Crystals of two elements: elastic constant C12, elastic constant C13, elastic constant C11 and elastic constant C44

The table below lists the elastic constant C12, elastic constant C13, elastic constant C11 and elastic constant C44 of 11 crystals of two elements. All values were calculated with LDA in GPAW 26.7.0.

| crystal | C12 (GPa) | C13 (GPa) | C11 (GPa) | C44 (GPa) |
|---|---|---|---|---|
| YB2 (P6/mmm) | 50.9 | 94.0 | 397 | 180.4 |
| SnSe2 (CdI2 type) | 33.2 | 22.1 | 110 | 11.0 |
| MoS2 (P6_3/mmc) | 59.9 | 12.1 | 244 | 21.3 |
| SiC (wurtzite) | 116.6 | 61.2 | 520 | 154.0 |
| GaN (wurtzite) | 156.5 | 120.1 | 370 | 90.6 |
| MgTe (wurtzite) | 31.5 | 26.7 | 55 | 10.4 |
| VPd (P4/mmm) | 83.5 | 169.1 | 464 | 145.4 |
| MnFe2 (CdI2 type) | 223.2 | 167.1 | 634 | 160.8 |
| Sr2Hg (I4/mmm) | 15.1 | 15.1 | 50 | 14.8 |
| AlP (wurtzite) | 63.7 | 47.8 | 158 | 36.9 |
| Ge3C (P-4m2) | 62.5 | 73.1 | 192 | 88.2 |

Of all the crystals listed, YB2 has the highest elastic constant C44, at 180.4 GPa. The lowest value belongs to MgTe, at 10.4 GPa. Crystals with a higher elastic constant C44 mostly have a higher elastic constant C11 as well, though this is a tendency and not a strict rule. The trend does not hold for YB2 and SiC. The elastic constant C44 is 180.4 GPa for YB2 and 154.0 GPa for SiC, while the elastic constant C11 is 397 GPa and 520 GPa respectively, so the elastic constant C11 of YB2 is lower.